### Calculated longitudinal speed of sound, volume per atom and Debye temperature of crystals that contain gallium

Listed here are the longitudinal speed of sound, volume per atom and Debye temperature of 12 crystals that contain gallium, each value calculated with SevenNet-l3i5 in SevenNet 0.13.0.

```
crystal        structure  longitudinal speed of sound (km/s)  volume per atom (Å³)  elastic Debye temperature (K)
AlGa2InSb2As2         Cm                                 3.9                28.205                         226.74
GaCdBiTe             R3m                                 2.9                34.988                         142.38
GaAlAs2            P-4m2                                 4.9                23.796                         302.74
Al5GaSb5As            Pm                                 4.1                29.138                         223.63
AlGa4SbAsP3           Cm                                 5.1                22.925                         329.72
AlGa2Sb2As          P3m1                                 3.8                27.838                         223.79
ScGaIn2O6          P-6m2                                 6.4                12.630                         467.13
GaRu           CsCl type                                 4.9                13.976                         257.81
AlGaInN3            I4mm                                 6.6                11.341                         509.14
HfGa6W              C2/m                                 3.7                16.150                         190.31
VAl6GaO12             R3                                 9.4                 9.177                         808.68
Nb3Ga2W3             R32                                 4.9                16.584                         306.21
```

In most pairs of crystals, the one with the higher Debye temperature also has the higher longitudinal speed of sound. One deviation concerns AlGa2InSb2As2 and Al5GaSb5As: with 226.74 K against 223.63 K, AlGa2InSb2As2 has the higher Debye temperature, yet its longitudinal speed of sound, 3.9 km/s, is lower than the 4.1 km/s of Al5GaSb5As. No crystal here has a longitudinal speed of sound above that of VAl6GaO12 (9.4 km/s) or below that of GaCdBiTe (2.9 km/s).